For 9 films with (001) faces that contain silicon, the table gives work function, mean nearest-neighbour distance, density of states near the Fermi level and surface energy as calculated with r2SCAN in the unnamed plane-wave code.

| crystal | crystal structure | film | work function (eV) | mean nearest-neighbour distance (Å) | DOS within 0.2 eV of the Fermi level (states/eV per atom) | surface energy (J/m²) |
|---|---|---|---|---|---|---|
| Ni2SiGe(001) | P2_1 | 9.2 Å | 4.630 | 2.288 | 0.3 | 0.698 |
| NiSi(001) | P2_13 | 11.2 Å | 4.787 | 2.307 | 0.3 | 0.875 |
| Si2C(001) | Fd-3m | 6.1 Å | 3.831 | 1.975 | 0.3 | 0.640 |
| BaPt4Si4(001) | I4/m | 9.2 Å | 4.028 | 2.485 | 0.3 | 1.088 |
| CoNiSiGe(001) | P2_1/m | 17.6 Å | 4.374 | 2.272 | 0.4 | 1.809 |
| TiSi2(001) | Fddd | 17.0 Å | 3.617 | 2.512 | 0.5 | 2.016 |
| CoNiSi2(001) | P2_1 | 8.9 Å | 4.747 | 2.289 | 0.5 | 1.378 |
| NiPdSi2(001) | P2_1/m | 5.9 Å | 4.638 | 2.302 | 0.5 | 1.793 |
| TiSiGe(001) | C2/c | 6.5 Å | 3.938 | 2.547 | 0.9 | 1.828 |

TiSi2(001) shows the highest surface energy here (2.016 J/m²), Si2C(001) the lowest (0.640 J/m²). In most cases, the density of states near the Fermi level is higher where the surface energy is higher. CoNiSiGe(001) runs against this: its surface energy is higher than that of CoNiSi2(001) (1.809 J/m² against 1.378 J/m²), yet its density of states near the Fermi level, 0.4 states/eV per atom, is lower than the 0.5 states/eV per atom of CoNiSi2(001). With a surface energy of 1.793 J/m² and 1.828 J/m², NiPdSi2(001) and TiSiGe(001) are close, but their density of states near the Fermi level differs clearly, 0.5 states/eV per atom against 0.9 states/eV per atom.